Data set on crystals that contain tin: densities of states near the Fermi level

The table below lists the densities of states near the Fermi level of 20 crystals that contain tin, as calculated with RPBE in VASP. Prior to these calculations, the structures had been relaxed using PBE. The column of mean atomic mass is given for reference and follows from the formula alone.

```json
[
  {"crystal": "Sr2NbSnO6", "structure": "P4/mmm", "DOS within 0.2 eV of the Fermi level (states/eV per atom)": 0.410, "mean atomic mass (u)": 48.29},
  {"crystal": "NaCuSn", "structure": "P6_3/mmc", "DOS within 0.2 eV of the Fermi level (states/eV per atom)": 0.374, "mean atomic mass (u)": 68.42},
  {"crystal": "NaZnSn", "structure": "P6_3/mmc", "DOS within 0.2 eV of the Fermi level (states/eV per atom)": 0.319, "mean atomic mass (u)": 69.03},
  {"crystal": "AgAu2Sn", "structure": "F-43m", "DOS within 0.2 eV of the Fermi level (states/eV per atom)": 0.279, "mean atomic mass (u)": 155.13},
  {"crystal": "HfFe5Ge2Sn2", "structure": "Cm", "DOS within 0.2 eV of the Fermi level (states/eV per atom)": 0.682, "mean atomic mass (u)": 84.04},
  {"crystal": "Ge3Sn", "structure": "R3m", "DOS within 0.2 eV of the Fermi level (states/eV per atom)": 0.070, "mean atomic mass (u)": 84.15},
  {"crystal": "Ge5Sn3", "structure": "P3m1", "DOS within 0.2 eV of the Fermi level (states/eV per atom)": 0.057, "mean atomic mass (u)": 89.91},
  {"crystal": "Au2PdSn", "structure": "F-43m", "DOS within 0.2 eV of the Fermi level (states/eV per atom)": 0.354, "mean atomic mass (u)": 154.77},
  {"crystal": "GeSn2C", "structure": "R3m", "DOS within 0.2 eV of the Fermi level (states/eV per atom)": 0.185, "mean atomic mass (u)": 80.52},
  {"crystal": "FeCu2SnS4", "structure": "I-42m", "DOS within 0.2 eV of the Fermi level (states/eV per atom)": 0.291, "mean atomic mass (u)": 53.74},
  {"crystal": "Cu3Ag3Sn2", "structure": "P4mm", "DOS within 0.2 eV of the Fermi level (states/eV per atom)": 0.297, "mean atomic mass (u)": 93.96},
  {"crystal": "InAgSn", "structure": "Cm", "DOS within 0.2 eV of the Fermi level (states/eV per atom)": 0.432, "mean atomic mass (u)": 113.80},
  {"crystal": "MnFe5Ge2Sn2", "structure": "Cm", "DOS within 0.2 eV of the Fermi level (states/eV per atom)": 0.540, "mean atomic mass (u)": 71.68},
  {"crystal": "InAu2Sn", "structure": "F-43m", "DOS within 0.2 eV of the Fermi level (states/eV per atom)": 0.480, "mean atomic mass (u)": 156.87},
  {"crystal": "Sn3Se2", "structure": "P2_1/m", "DOS within 0.2 eV of the Fermi level (states/eV per atom)": 0.213, "mean atomic mass (u)": 102.81},
  {"crystal": "Mg2Sn2As3", "structure": "R3m", "DOS within 0.2 eV of the Fermi level (states/eV per atom)": 0.308, "mean atomic mass (u)": 72.97},
  {"crystal": "NaFeSn", "structure": "P6_3/mmc", "DOS within 0.2 eV of the Fermi level (states/eV per atom)": 1.200, "mean atomic mass (u)": 65.85},
  {"crystal": "Sn3Te2", "structure": "P2_1/m", "DOS within 0.2 eV of the Fermi level (states/eV per atom)": 0.339, "mean atomic mass (u)": 122.27},
  {"crystal": "NaAgSn", "structure": "P6_3/mmc", "DOS within 0.2 eV of the Fermi level (states/eV per atom)": 0.391, "mean atomic mass (u)": 83.19},
  {"crystal": "ZnNiSn8", "structure": "C222", "DOS within 0.2 eV of the Fermi level (states/eV per atom)": 0.496, "mean atomic mass (u)": 107.38}
]
```

Of the crystals listed, NaFeSn has the highest density of states near the Fermi level, 1.200 states/eV per atom, and Ge5Sn3 has the lowest density of states near the Fermi level, 0.057 states/eV per atom. The densities of states near the Fermi level and mean atomic masses in the table show no consistent connection. Separating the 4 crystals that contain iron from the others gives mean densities of states near the Fermi level of 0.678 states/eV per atom and 0.313 states/eV per atom, respectively.